# Calculated density of states near the Fermi level and net spin moment per atom for films with (111) faces

Calculated density of states near the Fermi level and net spin moment per atom for 16 films with (111) faces. Method PBE, program FLEUR MaX-R8.1.

| crystal | crystal structure | film | DOS within 0.2 eV of the Fermi level (states/eV per atom) | net moment per atom (μB) |
|---|---|---|---|---|
| MnFe4(111) | – | 8 Å, Mn at the surface | 1.28 | 2.76 |
| Fe(111) | bcc | 4.1 Å | 1.00 | 2.72 |
| Fe4Ni(111) | – | 8 Å, Ni at the surface | 0.97 | 2.23 |
| GaFe3(111) | – | 8 Å, Fe at the surface | 0.92 | 1.80 |
| Co(111) | fcc | 10.2 Å | 1.13 | 1.69 |
| Fe2Co3Ni3(111) | – | 8 Å, Co at the surface | 0.99 | 1.58 |
| CoNi(111) | – | 8 Å, Ni at the surface | 1.40 | 1.20 |
| CoRh(111) | – | 8 Å, Rh at the surface | 1.43 | 1.15 |
| Fe2Ni3Pd3(111) | – | 8 Å, Pd at the surface | 0.76 | 1.10 |
| FeNi6Pt(111) | – | 8 Å, Fe at the surface | 1.35 | 0.93 |
| Ni3Pt(111) | – | 8 Å, Pt at the surface | 1.66 | 0.66 |
| Ni2Pt3(111) | – | 12 Å, Ni at the surface | 1.93 | 0.49 |
| Ti2Al3(111) | – | 12 Å, Ti at the surface | 0.82 | 0.45 |
| Nb2Co3Ir3(111) | – | 9 Å, Co at the surface | 1.10 | 0.44 |
| Ni2MoSi3(111) | – | 13 Å, Mo at the surface | 0.48 | 0.39 |
| Zr2Ir3Ru3(111) | – | 9 Å, Ru at the surface | 1.22 | 0.00 |

No clear relation between net spin moment per atom and density of states near the Fermi level in this table.